**Calculated values of elastic constant C33 and shear modulus: crystals of space group R-3m**

This entry collects elastic constant C33 and shear modulus for 8 crystals of space group R-3m. The values come from AM05 calculations carried out in SIESTA 5.4.2.

\begin{tabular}{lrr}
\hline
crystal & C33 (GPa) & shear modulus (GPa) \\
\hline
ScGaN2 & 421 & 113 \\
AlNi & 364 & 71 \\
NiO & 274 & 75 \\
ScAlN2 & 504 & 166 \\
Cd2NF & 119 & 33 \\
MgSn2Bi2 & 51 & 19 \\
GaCuO2 & 504 & 60 \\
MgSn2As2 & 71 & 30 \\
\hline
\end{tabular}

Where the shear modulus is higher, the elastic constant C33 is usually higher too, although the relation is not strict. NiO does not follow this pattern: its shear modulus is higher than that of GaCuO2 (75 GPa against 60 GPa), yet its elastic constant C33 is lower (274 GPa against 504 GPa).